**Effective electron mass and minimum direct gap in a set of crystals of three elements**

This table collects calculated effective electron mass and minimum direct gap for 13 crystals of three elements, obtained with mBJ in VASP. Before these calculations, the structures were relaxed with a different method, LDA. The mean atomic mass in the table is not a calculated result but follows directly from the formula.

```
crystal,electron mass (mₑ),mean atomic mass (u),minimum direct gap (eV)
Hg3SeS2 (P3m1),0.1,124.1,0.3
In3BN4 (Cm),0.2,51.4,0.9
MgZn2Te3 (Imm2),0.2,89.6,2.9
Zn3Te2Se (P3m1),0.2,88.4,2.0
GeSn2N4 (P2_1/m),0.2,52.3,1.9
MgZn2Se3 (Imm2),0.2,65.3,3.3
Mg3Te2Se (P3m1),0.3,67.8,3.1
Al5GaN6 (P31m),0.3,24.1,5.1
MgZn2O3 (Imm2),0.4,33.8,3.3
Mg3Cd5O8 (Pm),0.4,47.7,1.9
AlAgO2 (R-3m),0.4,41.7,3.5
ScInO3 (P3m1),0.5,41.6,4.1
BaTiO3 (cubic perovskite),0.8,46.6,2.9
```

The largest minimum direct gap belongs to Al5GaN6, at 5.1 eV, while Hg3SeS2 has the smallest, at 0.3 eV. As a tendency, the minimum direct gap decreases as the mean atomic mass increases, so crystals with a higher mean atomic mass mostly show a smaller minimum direct gap. Compared with In3BN4, MgZn2Te3 has a higher mean atomic mass (89.6 u against 51.4 u) but a larger minimum direct gap (2.9 eV against 0.9 eV), which runs against the trend.